Calculated values only: band gap on the k-point mesh and net spin moment per atom of 8 crystals of space group Imm2, obtained with VASP 6.6.1 at the PBE+U level. Gaps under 0.1 eV are given as zero.

| crystal | gap on the k-point mesh (eV) | net moment per atom (μB) |
|---|---|---|
| EuMg7FeRu4 | 0.0 | 0.317 |
| Ca3EuBi16 | 0.0 | 0.354 |
| VZnFe4O8 | 0.6 | 0.071 |
| SrMnCr4O8 | 0.6 | 1.214 |
| Cs2V2Bi2O7 | 1.0 | 0.308 |
| Cr4FeCoO8 | 2.3 | 0.071 |
| Li2CrFeF7 | 2.7 | 0.091 |
| RbTaFe2O6 | 2.8 | 0.000 |

Mean band gap on the k-point mesh: 1.7 eV for the 5 crystals that contain iron, 0.5 eV for all others. Broadly, where the net spin moment per atom is larger, the band gap on the k-point mesh is smaller. SrMnCr4O8 and EuMg7FeRu4 go against this: SrMnCr4O8 has the larger net spin moment per atom (1.214 μB against 0.317 μB), yet its band gap on the k-point mesh is larger, 0.6 eV against 0.0 eV.